# A look at band gap, formation energy, mean nearest-neighbour distance and density across crystals that contain gallium

This table lists band gap, formation energy, mean nearest-neighbour distance and density for 9 crystals that contain gallium, all calculated with r2SCAN in the unnamed code.

```
crystal        structure  band gap (eV)  formation energy (eV/atom)  mean nearest-neighbour distance (Å)  density (g/cm³)
Ga3InO6              R32          2.899                      -1.985                               1.9516            6.724
Sc8Al2GaInN12        P-1          1.157                      -1.644                               2.1746            4.903
Al2Ga4As3P3         P3m1          1.442                      -0.530                               2.3940            4.178
AlGa2InAs4            Pm          0.615                      -0.455                               2.4715            4.996
AlGa2InSb4           R3m          0.234                      -0.227                               2.6786            5.220
HfZn3AlGa2          C2/c          0.000                      -0.185                               2.7459            7.243
GaInBN3             P3m1          1.227                      -0.149                               1.7863            6.023
GaPb3              Fm-3m          0.000                       0.131                               3.3337           10.062
Ga2Si3Ge            F222          0.000                       0.338                               2.5338            4.867
```

Crystals with a larger band gap mostly have a smaller mean nearest-neighbour distance. It doesn't hold for Ga3InO6 compared with GaInBN3. Its band gap is larger (2.899 eV against 1.227 eV), yet its mean nearest-neighbour distance, at 1.9516 Å, is larger than that of GaInBN3, at 1.7863 Å. The range of mean nearest-neighbour distance runs from 1.7863 Å for GaInBN3 up to 3.3337 Å for GaPb3.